Here we collect the band gap, ionisation energy and electron affinity of 10 films that contain germanium. Every value was calculated with PBEsol, using CP2K. The structures used here come from an earlier relaxation with r2SCAN.

| crystal | crystal structure | film | band gap (eV) | ionisation energy (eV) | electron affinity (eV) |
|---|---|---|---|---|---|
| SiGeO4(001) | P-42_1m | 11.2 Å | 0.98 | 6.468 | 5.49 |
| HfGeO4(010) | Cmmm | 6.6 Å | 2.11 | 7.446 | 5.34 |
| GeSnO4(100) | I-4m2 | 5.9 Å | 1.17 | 6.200 | 5.03 |
| Ge2SiN4(010) | P2_1/m | 6.0 Å | 1.38 | 6.192 | 4.81 |
| TiNiGe(110) | half-Heusler | 11.9 Å | 0.16 | 4.216 | 4.05 |
| Ge2Sb2Te5(010) | Cm | 6.0 Å | 0.78 | 4.665 | 3.88 |
| Si2GeSnC2(100) | I-4m2 | 3.5 Å | 0.43 | 4.141 | 3.72 |
| Si3Ge2(001) | C2/m | 10.7 Å, H-capped | 1.22 | 4.876 | 3.65 |
| SiGe2(001) | C2/c | 6.5 Å, H-capped | 1.12 | 4.279 | 3.16 |
| Sc2HfGeO7(010) | Cm | 13.2 Å | 3.86 | 6.627 | 2.76 |

Of all the crystals in the table, HfGeO4(010) has the highest ionisation energy at 7.446 eV, while Si2GeSnC2(100) has the lowest ionisation energy at 4.141 eV. As a rule of thumb, the ionisation energy tends to be higher where the band gap is larger. There are exceptions. Si3Ge2(001) goes against this: its band gap is larger than that of SiGeO4(001) (1.22 eV against 0.98 eV), yet its ionisation energy is lower (4.876 eV against 6.468 eV). Taking the 4 crystals that contain oxygen on their own, their ionisation energy averages 6.685 eV. For the remaining crystals the mean is 4.728 eV.